### Calculated Poisson's ratio, Grüneisen parameter, density and longitudinal speed of sound of crystals with the cubic Laves structure

The table below lists the Poisson's ratio, Grüneisen parameter, density and longitudinal speed of sound of 15 crystals with the cubic Laves structure, as calculated with PBEsol in Quantum ESPRESSO 7.5.

```json
[
  {"crystal": "LaIr2", "Poisson's ratio": 0.333, "Grüneisen parameter at 300 K": 2.1, "density (g/cm³)": 15.582, "longitudinal speed of sound (km/s)": 4.33},
  {"crystal": "BaPt2", "Poisson's ratio": 0.325, "Grüneisen parameter at 300 K": 2.1, "density (g/cm³)": 14.191, "longitudinal speed of sound (km/s)": 3.69},
  {"crystal": "ZrW2", "Poisson's ratio": 0.326, "Grüneisen parameter at 300 K": 1.4, "density (g/cm³)": 14.018, "longitudinal speed of sound (km/s)": 4.99},
  {"crystal": "NaPt2", "Poisson's ratio": 0.270, "Grüneisen parameter at 300 K": 1.8, "density (g/cm³)": 13.159, "longitudinal speed of sound (km/s)": 4.34},
  {"crystal": "HfMo2", "Poisson's ratio": 0.351, "Grüneisen parameter at 300 K": 1.4, "density (g/cm³)": 11.709, "longitudinal speed of sound (km/s)": 5.10},
  {"crystal": "YRh2", "Poisson's ratio": 0.316, "Grüneisen parameter at 300 K": 1.9, "density (g/cm³)": 9.486, "longitudinal speed of sound (km/s)": 5.35},
  {"crystal": "ZrMo2", "Poisson's ratio": 0.365, "Grüneisen parameter at 300 K": 1.4, "density (g/cm³)": 8.817, "longitudinal speed of sound (km/s)": 5.66},
  {"crystal": "CaPd2", "Poisson's ratio": 0.324, "Grüneisen parameter at 300 K": 1.7, "density (g/cm³)": 7.624, "longitudinal speed of sound (km/s)": 4.71},
  {"crystal": "NaAg2", "Poisson's ratio": 0.292, "Grüneisen parameter at 300 K": 1.7, "density (g/cm³)": 6.539, "longitudinal speed of sound (km/s)": 3.82},
  {"crystal": "MgCu2", "Poisson's ratio": 0.297, "Grüneisen parameter at 300 K": 1.7, "density (g/cm³)": 6.058, "longitudinal speed of sound (km/s)": 5.39},
  {"crystal": "LaAl2", "Poisson's ratio": 0.223, "Grüneisen parameter at 300 K": 1.4, "density (g/cm³)": 4.897, "longitudinal speed of sound (km/s)": 5.29},
  {"crystal": "YAl2", "Poisson's ratio": 0.198, "Grüneisen parameter at 300 K": 1.5, "density (g/cm³)": 4.000, "longitudinal speed of sound (km/s)": 6.52},
  {"crystal": "SrAl2", "Poisson's ratio": 0.191, "Grüneisen parameter at 300 K": 1.6, "density (g/cm³)": 3.424, "longitudinal speed of sound (km/s)": 5.55},
  {"crystal": "ScAl2", "Poisson's ratio": 0.185, "Grüneisen parameter at 300 K": 1.5, "density (g/cm³)": 3.093, "longitudinal speed of sound (km/s)": 7.87},
  {"crystal": "CaAl2", "Poisson's ratio": 0.195, "Grüneisen parameter at 300 K": 1.5, "density (g/cm³)": 2.499, "longitudinal speed of sound (km/s)": 6.93}
]
```

For most pairs of crystals in the table, the one with the higher longitudinal speed of sound has the lower density. ZrW2 and NaAg2 illustrate that the relation is not strict: ZrW2 has the higher longitudinal speed of sound of the two (4.99 km/s against 3.82 km/s), yet the higher density (14.018 g/cm³ against 6.539 g/cm³). In the series ScAl2 7.87 km/s, YAl2 6.52 km/s, LaAl2 5.29 km/s, in which one element is replaced by the next member of its group, the longitudinal speed of sound decreases at every step.